Crystals of four elements: Young's modulus and bulk modulus

Here are Young's modulus and bulk modulus for 13 crystals of four elements. Every value was calculated with MACE-MPA-0, using MACE 0.3.16.

| crystal | Young's modulus (GPa) | bulk modulus (GPa) |
|---|---|---|
| AlIn4As2P3 (Cm) | 72.83 | 67 |
| TaNbAl2O8 (I-4) | 152.56 | 196 |
| TiNiSiGe (Pm) | 123.94 | 115 |
| Li2ScInS4 (P222_1) | 39.09 | 35 |
| Sc2Al3InN6 (P3m1) | 74.21 | 156 |
| TaNb2VC4 (R3m) | 468.74 | 321 |
| CsLiTa2O6 (R3m) | 83.51 | 110 |
| AlInP6O18 (P1) | 106.96 | 57 |
| ZrHf3C3O (Pmmm) | 402.72 | 261 |
| Cd4SiGeO8 (I-4) | 43.92 | 85 |
| AlCuSb2P2 (C2) | 53.07 | 42 |
| Li2NbCr3O8 (R-3m) | 116.26 | 104 |
| Si2GeCO8 (C2) | 88.30 | 34 |

There is a tendency for bulk modulus and Young's modulus to rise together: where the bulk modulus is higher, the Young's modulus is usually higher too. Compare Cd4SiGeO8 with Si2GeCO8: Cd4SiGeO8 has the higher bulk modulus, 85 GPa against 34 GPa, while its Young's modulus of 43.92 GPa is lower than the 88.30 GPa of Si2GeCO8. These results say nothing about whether all the crystals can be made, and some of them exist only on paper.